Listed here are 8 point defects in crystals that contain beryllium with their maximum atomic spin moment and gap between filled and empty levels. I obtained every value from PBEsol calculations run in VASP 6.6.1.

```
crystal	crystal structure	defect	max. spin moment of an atom (μB)	gap between filled and empty levels (eV)
BeCd2HgSe4	Pmm2	Bi-doped, cell of 32 atoms	0.3	0.000
ZnBe3O4	I-42m	Li-doped, +0.5% biaxial strain in the (001) plane, cell of 40 atoms	0.1	0.000
BeAg2SnSe4	I-4	Cl-doped, cell of 32 atoms	0.2	0.000
BeTeO4	I-4	Au-doped, cell of 30 atoms	0.4	0.000
Be3CdO4	Pm	Ag-doped, cell of 32 atoms	0.3	0.036
BeO	P4_2/mnm	Au-doped, cell of 64 atoms	0.5	0.154
BeF2	P3_121	16.7% O	0.7	0.697
KBe2BO3F2	R32	As-doped, cell of 36 atoms	0.4	0.894
```

Where the gap between filled and empty levels is larger, the maximum atomic spin moment tends to be larger too. Ag-doped Be3CdO4 and Au-doped BeTeO4 go against this: Ag-doped Be3CdO4 has the larger gap between filled and empty levels of the two (0.036 eV against 0.000 eV), yet its maximum atomic spin moment is smaller (0.3 μB against 0.4 μB).